# Density, density of states near the Fermi level, mean nearest-neighbour distance and formation energy of selected crystals that contain tungsten

Below are 8 crystals that contain tungsten with their density, density of states near the Fermi level, mean nearest-neighbour distance and formation energy. The values come from PBEsol calculations in GPAW.

```
crystal,density (g/cm³),DOS within 0.2 eV of the Fermi level (states/eV per atom),mean nearest-neighbour distance (Å),formation energy (eV/atom)
IrW (CsCl type),20.5,1.61,2.703,0.418
Re7W3 (P3m1),20.6,0.94,2.717,0.161
NbW (P4/nmm),13.9,0.63,2.763,-0.038
Nb2W3 (C2/m),15.1,0.48,2.729,-0.068
HfW4C5 (P-6m2),15.1,0.36,2.190,-0.199
W3Si4Ge2 (Fmm2),10.7,0.12,2.607,-0.286
ZrWN2 (R-3m),11.7,0.44,2.190,-1.004
RuWO4 (Cmmm),9.0,0.46,1.956,-1.594
```

The density of states near the Fermi level ranges from 0.12 states/eV per atom for W3Si4Ge2 to 1.61 states/eV per atom for IrW. On the whole, the formation energy is higher where the density of states near the Fermi level is higher. Compare RuWO4 with HfW4C5: the density of states near the Fermi level is 0.46 states/eV per atom and 0.36 states/eV per atom respectively, so RuWO4 has the higher density of states near the Fermi level, yet its formation energy is lower (-1.594 eV/atom against -0.199 eV/atom).